Crystals that contain silicon and their calculated minimum direct gap and mean nearest-neighbour distance

VASP calculations at the PBEsol level were carried out for 10 crystals that contain silicon, and the resulting minimum direct gap and mean nearest-neighbour distance are tabulated below. The column of mean atomic masses is taken from the formulas and does not stem from the calculations.

| crystal | structure | minimum direct gap (eV) | mean atomic mass (u) | mean nearest-neighbour distance (Å) |
|---|---|---|---|---|
| HfSi3O8 | C222 | 4.8 | 32.56 | 1.805 |
| Mg4SiGeO8 | P3m1 | 3.9 | 23.28 | 1.808 |
| Zr3Si6Ge3N16 | P1 | 2.8 | 31.58 | 1.774 |
| Si2GeSnO8 | P-1 | 2.5 | 31.29 | 1.810 |
| SiGe3O8 | Cmmm | 2.2 | 31.16 | 1.833 |
| Zr2SiN4 | I-42d | 1.4 | 38.08 | 1.841 |
| CaSiAs2 | I-42d | 1.2 | 54.50 | 2.491 |
| Zn3SiGe2N6 | C2/m | 1.1 | 37.79 | 2.009 |
| Si7Ge9 | Cm | 0.4 | 53.14 | 2.393 |
| Si3P4 | P-43m | 0.4 | 29.74 | 2.276 |

Where the minimum direct gap is larger, the mean nearest-neighbour distance is, as a rule, smaller. Against this trend, the mean nearest-neighbour distance of CaSiAs2 (2.491 Å) is larger than that of Si3P4 (2.276 Å), even though the minimum direct gap of CaSiAs2 (1.2 eV) is larger than that of Si3P4 (0.4 eV). The largest mean nearest-neighbour distance in the table is found for CaSiAs2 (2.491 Å), the smallest for Zr3Si6Ge3N16 (1.774 Å).